### Crystals that contain aluminium: Debye temperature, Poisson's ratio and maximum zone-centre phonon frequency without LO shift

The table below gives the Debye temperature, Poisson's ratio and maximum zone-centre phonon frequency without LO shift of 14 crystals that contain aluminium. All values come from PBEsol calculations carried out in VASP.

| crystal | structure | elastic Debye temperature (K) | Poisson's ratio | max. phonon at Γ, no LO shift (cm⁻¹) |
|---|---|---|---|---|
| AlN | P6_3/mmc | 923 | 0.26 | 687.97 |
| Al2BP3 | Imm2 | 632 | 0.25 | 678.91 |
| Ti2NbAl5 | P4/mmm | 578 | 0.23 | 339.42 |
| TiAl2 | Cmcm | 563 | 0.25 | 344.93 |
| Al3P2N | P3m1 | 556 | 0.30 | 667.01 |
| Ta2Al3Cu | R-3m | 492 | 0.20 | 551.31 |
| Al3Cu | P4/mmm | 487 | 0.27 | 289.01 |
| AlNiCuRh | Pmm2 | 409 | 0.34 | 315.26 |
| AlGa2InP4 | P-42m | 400 | 0.27 | 420.09 |
| AlNiCuIr | Pmmm | 389 | 0.33 | 375.85 |
| AlNiCu2 | P2/m | 376 | 0.36 | 334.37 |
| CaAlAs | P3m1 | 333 | 0.26 | 296.53 |
| AlIn3As4 | P-43m | 263 | 0.29 | 326.20 |
| AlInBi2 | P-4m2 | 164 | 0.31 | 272.28 |

For the maximum zone-centre phonon frequency without LO shift, AlN marks the upper end of the table at 687.97 cm⁻¹, and AlInBi2 marks the lower end at 272.28 cm⁻¹. The maximum zone-centre phonon frequency without LO shift and the Debye temperature largely move together: where the maximum zone-centre phonon frequency without LO shift is higher, the Debye temperature is usually higher too. One exception concerns AlNiCu2 and Al3Cu: AlNiCu2 has the higher maximum zone-centre phonon frequency without LO shift, 334.37 cm⁻¹ compared with 289.01 cm⁻¹, but its Debye temperature, 376 K, is lower than the 487 K of Al3Cu. The 3 crystals that contain phosphorus have a mean maximum zone-centre phonon frequency without LO shift of 588.67 cm⁻¹, the others one of 375.74 cm⁻¹.